The table lists distance to the site's neighbours and change in volume per atom for 16 point defects in crystals that contain gallium, all calculated with PBEsol in VASP.

| crystal | crystal structure | defect | mean distance to neighbours (Å) | change in volume (%) |
|---|---|---|---|---|
| AlGa6InN8 | P-42m | 6.25% C | 2.02 | 0.639 |
| Al3Ga4SbAs6 | I-4m2 | 8.33% C | 2.02 | −4.458 |
| Al2Ga3InN6 | P-4m2 | 16.7% C | 2.03 | 2.300 |
| LuGaO3 | P3m1 | 25% Zr, −3.6% biaxial strain in the (0001) plane | 2.10 | 6.729 |
| Ga5SbAs4 | R3m | Si-doped, cell of 30 atoms | 2.43 | 0.418 |
| GaBSb2 | R3m | Sn-doped, cell of 28 atoms | 2.43 | −0.846 |
| Ga3In3As4P2 | Pm | Si-doped, cell of 24 atoms | 2.50 | 0.445 |
| MnGaCo2 | Heusler | Pb-doped, cell of 32 atoms | 2.56 | 2.679 |
| GaInAs2 | R3m | S-doped, cell of 28 atoms | 2.57 | 0.099 |
| GaInPt | half-Heusler | Zn-doped, cell of 24 atoms | 2.58 | −1.366 |
| GaCuI4 | I-4 | Zn-doped, cell of 30 atoms | 2.61 | −1.091 |
| Cr3Ga | Pm-3n | 12.5% Hg | 2.62 | 1.773 |
| Al4Ga2As3P3 | Pm | Te-doped, cell of 24 atoms | 2.66 | 2.100 |
| GaIn2BiP2 | P3m1 | 25% Se, −1% biaxial strain in the (0001) plane | 2.68 | 3.272 |
| Al2GaAs3 | Imm2 | Te-doped, cell of 30 atoms | 2.70 | 1.613 |
| AlGa2Sb2As | P3m1 | Te-doped, cell of 24 atoms | 2.74 | 0.933 |

Plotted against the change in volume per atom, the distance to the site's neighbours would show no clear pattern for these entries.